Below are calculated values of minimum direct gaps for 20 crystals that contain selenium. The calculations used LDA in FLEUR MaX-R8.1. Before these calculations, each structure had been relaxed with rev-vdW-DF2. Mean atomic masses are taken from the formulas.

```
crystal     structure  mean atomic mass (u)  minimum direct gap (eV)
ZrSeS            P3m1                  67.4                     1.14
ZrSnSe2S2        P3m1                  72.0                     0.78
ZrHfSeS3         P3m1                  74.1                     0.95
TiSn3Se5S3       P3m1                  74.6                     0.31
PtSn2SeS5        P3m1                  74.6                     1.11
CdPSe3            R-3                  76.1                     1.14
PtSn2Se2S4      P-3m1                  79.9                     1.00
GeSnSe2        P2_1/m                  87.3                     0.72
PtSnSe3S         C2/m                  97.1                     0.72
PtSn3Se8         C2/m                  98.6                     0.68
GeSnTeSe           Pm                  99.5                     0.53
Hf4Se7S          P3m1                 108.2                     1.09
Mo2Te3Se       P2_1/m                 108.9                     0.86
GeSnBi4Se8       C2/m                 118.5                     0.17
HgPbSeS           R3m                 129.7                     0.70
Pb2SeS         P4/nmm                 131.4                     0.24
HgPbSe2           R3m                 141.4                     0.38
PbSe        rock salt                 143.1                     0.25
SnPb2Te2Se       P3m1                 144.5                     0.29
Pb2TeSe        P4/nmm                 155.2                     0.35
```

A similar mean atomic mass does not mean a similar minimum direct gap. ZrHfSeS3 has 74.1 u and 0.95 eV, while TiSn3Se5S3 has 74.6 u and 0.31 eV. A higher mean atomic mass usually goes with a smaller minimum direct gap here. This is a tendency, not a strict rule. Mo2Te3Se and TiSn3Se5S3 do not fit the tendency. The mean atomic mass is 108.9 u for Mo2Te3Se and 74.6 u for TiSn3Se5S3. The minimum direct gap is 0.86 eV for Mo2Te3Se and 0.31 eV for TiSn3Se5S3, so the minimum direct gap of Mo2Te3Se is larger. Pb2TeSe and GeSnBi4Se8 form a further exception. Pb2TeSe has the higher mean atomic mass, 155.2 u against 118.5 u, yet its minimum direct gap is larger, 0.35 eV against 0.17 eV.